We ran SevenNet-0 calculations in SevenNet 0.13.0 for 9 films with (110) faces that contain lithium. The table gives the resulting surface energy and mean nearest-neighbour distance for each of them.

\begin{tabular}{lrrrr}
\hline
crystal & crystal structure & film & surface energy (J/m²) & mean nearest-neighbour distance (Å) \\
\hline
LiBiI4(110) & Imma & 6.3 Å & 0.040 & 2.856 \\
Li(110) & bcc & 7.3 Å & 0.257 & 2.856 \\
LiMgSn(110) & half-Heusler & 6.7 Å & 0.412 & 2.722 \\
Li2GaIr(110) & F-43m & 10.5 Å & 0.798 & 2.481 \\
Li2S(110) & antifluorite & 22.1 Å & 0.445 & 2.449 \\
LiCl(110) & rock salt & 3.6 Å & 0.231 & 2.313 \\
Li2ClF(110) & P4/mmm & 16.5 Å & -0.262 & 2.134 \\
LiAlF4(110) & P-43m & 5.9 Å & 0.240 & 1.725 \\
Li2SiO3(110) & Cmc2\_1 & 14.0 Å & 0.930 & 1.723 \\
\hline
\end{tabular}

Although LiAlF4(110) and Li2SiO3(110) are close in mean nearest-neighbour distance, at 1.725 Å and 1.723 Å, their surface energy is quite different (0.240 J/m² and 0.930 J/m²). The surface energy does not follow the mean nearest-neighbour distance in any clear way in this set.